## Table of density of states near the Fermi level and work function for single layers

Below are 13 single layers with their density of states near the Fermi level and work function. The values come from calculations with r2SCAN+rVV10, run in VASP. Before these calculations, the structures were relaxed with r2SCAN+D3(BJ).

| crystal | DOS within 0.2 eV of the Fermi level (states/eV per atom) | work function (eV) |
|---|---|---|
| HfWSe4 | 0.5 | 5.803 |
| TiBrO | 0.5 | 4.834 |
| HfTaTe4 | 0.5 | 4.554 |
| Ti2PTe2 | 0.4 | 5.045 |
| HfSnSe4 | 0.1 | 6.157 |
| WTe2 | 0.1 | 4.655 |
| YCl | 1.8 | 4.667 |
| TaMoSe4 | 0.5 | 5.621 |
| TaWMo2S8 | 0.2 | 5.924 |
| WMoTe4 | 0.1 | 4.659 |
| CoO2 | 0.7 | 8.096 |
| W2N3 | 0.4 | 7.231 |
| VTe2 | 0.6 | 4.990 |

The largest value of the work function is 8.096 eV, for CoO2. The smallest is 4.554 eV, for HfTaTe4. In this table, the work function does not follow the density of states near the Fermi level in any clear way. Split the table into the 5 crystals that contain tellurium and the rest. The mean work function is 4.781 eV for the first group and 6.042 eV for the second.